Maximum zone-centre phonon frequency without LO shift and shear modulus of crystals that contain aluminium

Values of maximum zone-centre phonon frequency without LO shift and shear modulus are given for 14 crystals that contain aluminium. All were obtained from PET-OMAD-S calculations performed with UPET 0.3.1.

```
crystal,structure,"max. phonon at Γ, no LO shift (cm⁻¹)",shear modulus (GPa)
NaLaAl2As2,Pm,297,18.7
AlB5P6,Cm,785,102.9
Al7Sb4As3,Cm,345,30.9
ScAl6GaN8,Pm,797,97.8
Al2Ga3InP6,Cm,432,39.9
Al2GaPN2,P3m1,709,64.6
ScAl2In3N6,Cm,684,61.0
Ti2TaAl5,Pmm2,353,73.2
GaAl3N4,I-42m,703,110.5
Al4C3,R-3m,845,105.6
Al3InSb2As2,P-4m2,341,28.8
LiAlS2,I-42d,430,21.5
TaNbAl6,C2/m,340,85.7
Ta2AlCu,Pmmm,341,57.6
```

The highest and lowest values of the maximum zone-centre phonon frequency without LO shift are those of Al4C3 (845 cm⁻¹) and NaLaAl2As2 (297 cm⁻¹). A higher maximum zone-centre phonon frequency without LO shift tends to accompany a higher shear modulus, though not in every case. Contrary to this tendency, the shear modulus of Al2Ga3InP6 (39.9 GPa) is lower than that of TaNbAl6 (85.7 GPa), even though the maximum zone-centre phonon frequency without LO shift of Al2Ga3InP6 (432 cm⁻¹) is higher than that of TaNbAl6 (340 cm⁻¹). The 4 crystals that contain nitrogen have a mean maximum zone-centre phonon frequency without LO shift of 723 cm⁻¹, the others a mean of 451 cm⁻¹. Although their maximum zone-centre phonon frequency without LO shift is almost equal, 345 cm⁻¹ for Al7Sb4As3 and 340 cm⁻¹ for TaNbAl6, the two differ clearly in shear modulus: 30.9 GPa against 85.7 GPa.